# Results for crystals of space group R32 that contain bismuth: lattice parameters a

Scope: 7 crystals of space group R32 that contain bismuth. Quantities: lattice parameters a. Method: PBEsol, run in SIESTA 5.4.2. The mean atomic mass is given for reference. It comes from the formula, not from the calculations.

```
crystal	a (Å)	mean atomic mass (u)
LaAl2BiO6	5.36	49.78
LaTi2BiO6	5.64	53.96
LaV2BiO6	5.56	54.58
LaFe2BiO6	5.48	55.56
ScBiO3	5.74	60.39
LaRu2BiO6	5.75	64.60
Pb5Bi	6.06	207.50
```

Crystals with a larger lattice parameter a mostly have a higher mean atomic mass as well. One exception is LaTi2BiO6 against LaFe2BiO6: LaTi2BiO6 has the larger lattice parameter a (5.64 Å against 5.48 Å), yet its mean atomic mass is lower (53.96 u against 55.56 u). Pb5Bi has the largest lattice parameter a in the table, 6.06 Å, and LaAl2BiO6 the smallest, 5.36 Å.